The change in volume per atom and maximum atomic spin moment of point defects in crystals that contain silicon

For each of 13 point defects in crystals that contain silicon, the table gives the change in volume per atom and maximum atomic spin moment as calculated with PBEsol in VASP 6.6.1.

| crystal | crystal structure | defect | change in volume (%) | max. spin moment of an atom (μB) |
|---|---|---|---|---|
| SiC | P6_3mc | Ag-doped, cell of 32 atoms | 2.34 | 0.17 |
| SiO2 | Pna2_1 | 12.5% Sb | 4.48 | 0.22 |
| In2Si2O7 | C2/m | Bi-doped, cell of 33 atoms | 3.69 | 0.23 |
| Cs2SiAs2 | Ibam | 12.5% Sn | 3.18 | 0.24 |
| MgSiO3 | C2/m | 25% Sb | 13.69 | 0.24 |
| SiGeN2O | P2_1 | 8.33% S | 2.79 | 0.30 |
| Ti3Co3SiGe2 | P-62m | 11.1% Ru | 1.20 | 0.31 |
| Si2N2O | Cmc2_1 | 16.7% P | 1.99 | 0.34 |
| SiGeSn2O8 | Immm | P-doped, cell of 24 atoms | 9.97 | 0.36 |
| Si2GeSnO8 | Immm | Ta-doped, cell of 48 atoms | 0.19 | 0.58 |
| Co3NiSi4 | P4/mmm | 8.33% Fe | 0.29 | 0.89 |
| CsFe2SiAs | I4mm | Ba-doped, cell of 25 atoms | −2.23 | 1.41 |
| Ni2SiO4 | spinel | 12.5% Ga | 0.77 | 1.54 |

Where the maximum atomic spin moment is larger, the change in volume per atom is generally smaller. The tendency does not hold for P-doped SiGeSn2O8 and Ag-doped SiC. Here the crystal with the larger maximum atomic spin moment, P-doped SiGeSn2O8 (0.36 μB against 0.17 μB), has the larger change in volume per atom (9.97 % against 2.34 %). At 1.54 μB, the maximum atomic spin moment of Ni2SiO4 with 12.5% Ga is the largest in the table. The maximum atomic spin moment of Ag-doped SiC, at 0.17 μB, is the smallest.